### Density and minimum optical phonon frequency of crystals of space group Imm2, calculated values

I computed the density and minimum optical phonon frequency for 9 crystals of space group Imm2 with PBEsol, using the unnamed code, and collect the results in the following table.

\begin{tabular}{lrr}
\hline
crystal & density (g/cm³) & min. optical phonon at Γ (cm⁻¹) \\
\hline
MgCdHg3Te5 & 6.68 & 20.2 \\
In5As4P & 5.44 & 44.0 \\
AlIn2As3 & 5.08 & 52.7 \\
Ga2SbAsP2 & 4.94 & 60.5 \\
Al3Sb2As & 4.11 & 62.9 \\
Al5As4P & 3.46 & 74.5 \\
Ga2BiN3 & 7.81 & 81.6 \\
GaIn2N3 & 6.75 & 105.0 \\
ZnSiO3 & 5.38 & 106.3 \\
\hline
\end{tabular}

I looked for a connection between the density and the minimum optical phonon frequency but see none that is clear.